For 8 point defects in crystals that contain selenium, the maximum atomic spin moment and gap between filled and empty levels were calculated with PBE using SIESTA, and the results are collected in the table below. All structures were first relaxed with r2SCAN and then used unchanged in the calculations.

```
crystal      crystal structure                                      defect  max. spin moment of an atom (μB)  gap between filled and empty levels (eV)
Na2SeO4                   Fddd                Se vacancy, cell of 27 atoms                             1.466                                     2.000
Ge2Se3S                     C2                                    8.33% As                             0.683                                     0.521
KFeSe2                    C2/c                Se vacancy, cell of 31 atoms                             3.078                                     0.366
NaCrSe2                   R-3m                  Cd-doped, cell of 28 atoms                             3.148                                     0.192
ZnAlInSe4                  I-4                   N-doped, cell of 35 atoms                             0.693                                     0.132
PtSn3SeS7                  R3m                  As-doped, cell of 48 atoms                             0.479                                     0.086
Mg2Cd2Te3Se                 C2                  Bi-doped, cell of 32 atoms                             0.564                                     0.079
Mg5Te3Se2                 C2/m  Te vacancy (site 2 of 2), cell of 39 atoms                             0.000                                     0.000
```

- The largest maximum atomic spin moment in the table belongs to Cd-doped NaCrSe2, at 3.148 μB, and the smallest to the Te vacancy in Mg5Te3Se2, at 0.000 μB.
- On the whole, the maximum atomic spin moment tends to rise with the gap between filled and empty levels.
- The Se vacancy in Na2SeO4 and Cd-doped NaCrSe2 go against this tendency. The Se vacancy in Na2SeO4 has the larger gap between filled and empty levels (2.000 eV against 0.192 eV), yet its maximum atomic spin moment is smaller (1.466 μB against 3.148 μB).